Density of states near the Fermi level, volume per atom and density of crystals of space group I4/mmm

The density of states near the Fermi level, volume per atom and density of 11 crystals of space group I4/mmm were calculated with r2SCAN in the unnamed code, and the results are collected in the following table. The mean atomic mass is fixed by the formula, so it is not among the calculated results.

| crystal | DOS within 0.2 eV of the Fermi level (states/eV per atom) | mean atomic mass (u) | volume per atom (Å³) | density (g/cm³) |
|---|---|---|---|---|
| TiAl4Cu | 0.81 | 36.6 | 18.471 | 3.287 |
| CaCo2Si2 | 0.35 | 42.8 | 14.768 | 4.815 |
| Zr2TiN3 | 0.36 | 45.4 | 11.346 | 6.643 |
| LaB2 | 0.51 | 53.5 | 19.345 | 4.593 |
| Nd2CuO4 | 1.25 | 59.4 | 13.173 | 7.492 |
| ZrGa3 | 0.26 | 75.1 | 17.187 | 7.256 |
| Ni4AgSn2Sb | 0.64 | 87.7 | 17.146 | 8.496 |
| In4Cu3 | 0.35 | 92.8 | 19.200 | 8.030 |
| W3As4 | 0.52 | 121.6 | 16.166 | 12.491 |
| InAuSn | 0.43 | 143.5 | 23.283 | 10.234 |
| NbPt2 | 0.43 | 161.0 | 16.236 | 16.469 |

The density of states near the Fermi level is highest for Nd2CuO4, at 1.25 states/eV per atom, and lowest for ZrGa3, at 0.26 states/eV per atom. The mean atomic mass does not follow the density of states near the Fermi level in any obvious way here. Although the density of states near the Fermi level of LaB2 (0.51 states/eV per atom) is close to that of W3As4 (0.52 states/eV per atom), the two crystals differ clearly in mean atomic mass, with 53.5 u and 121.6 u.